Comparison of density of states near the Fermi level and distance to the site's neighbours across point defects in crystals that contain silicon

Listed below are the density of states near the Fermi level and distance to the site's neighbours of 14 point defects in crystals that contain silicon. None of the values is taken from experiment: each was calculated with PBE, with the unnamed plane-wave code used for the runs.

| crystal | crystal structure | defect | DOS within 0.4 eV of the Fermi level (states/eV per atom) | mean distance to neighbours (Å) |
|---|---|---|---|---|
| HfTiSi4 | Amm2 | Zr-doped, cell of 54 atoms | 0.280 | 2.79 |
| NiPdPt2Si4 | Pm | Fe-doped, cell of 32 atoms | 0.285 | 2.58 |
| Co3Ni2Si10 | C2/m | 10% Al | 0.289 | 2.39 |
| NiSi2 | fluorite | As-doped, cell of 24 atoms | 0.291 | 2.43 |
| HfSi | Pnma | 12.5% Nb | 0.322 | 2.73 |
| NiPdSiGe | Pmn2_1 | As-doped, cell of 32 atoms | 0.338 | 2.61 |
| NiPtSi2 | Pmn2_1 | Al-doped, cell of 32 atoms | 0.340 | 2.68 |
| WSiC2 | P3m1 | 8.33% Sc | 0.348 | 2.16 |
| Sr3LaSi8 | R32 | Ge-doped, cell of 24 atoms | 0.354 | 2.48 |
| Ti2Si3Ge | C2 | Hf-doped, cell of 36 atoms | 0.360 | 2.77 |
| Zr2HfTiSi4 | Pm | Sc-doped, cell of 32 atoms | 0.364 | 2.73 |
| VSiC2 | P3m1 | 12.5% Bi | 0.411 | 2.34 |
| TiSi | Cmmm | W-doped, cell of 32 atoms | 0.630 | 2.75 |
| Ni3W2Si | P6_3/mmc | 8.33% Nb | 0.976 | 2.81 |

Of the crystals listed, Ni3W2Si with 8.33% Nb has the largest distance to the site's neighbours (2.81 Å), while WSiC2 with 8.33% Sc has the smallest distance to the site's neighbours (2.16 Å). When the distance to the site's neighbours is compared with the density of states near the Fermi level, no consistent pattern is found for these crystals. For the 4 crystals that contain titanium, the distance to the site's neighbours averages 2.76 Å. The remaining crystals average 2.52 Å.